# Ionisation energy, band gap and electron affinity of single layers

Below are ionisation energy, band gap and electron affinity of 9 single layers. All values were calculated with HSEsol using VASP. The crystal structures had been relaxed with PBEsol before these calculations.

```
crystal  ionisation energy (eV)  band gap (eV)  electron affinity (eV)
PtSe2                     6.253          1.959                     4.3
Al2PBr                    5.232          1.005                     4.2
In2SeS                    6.745          2.602                     4.1
GeSnPI                    5.462          1.438                     4.0
InTe                      5.971          2.362                     3.6
SiS2                      6.231          2.686                     3.5
SnPHS3                    6.287          2.788                     3.5
P2Se3                     5.980          2.615                     3.4
TlF                       6.518          4.494                     2.0
```

Where the ionisation energy is higher, the band gap is usually larger too. Counterexample: PtSe2, ionisation energy 6.253 eV, band gap 1.959 eV, against P2Se3, ionisation energy 5.980 eV, band gap 2.615 eV. The ionisation energy is higher for PtSe2, the band gap smaller. The ionisation energy is highest for In2SeS at 6.745 eV and lowest for Al2PBr at 5.232 eV. Averaged over the 4 crystals that contain phosphorus, the ionisation energy is 5.740 eV. The remaining entries average 6.344 eV.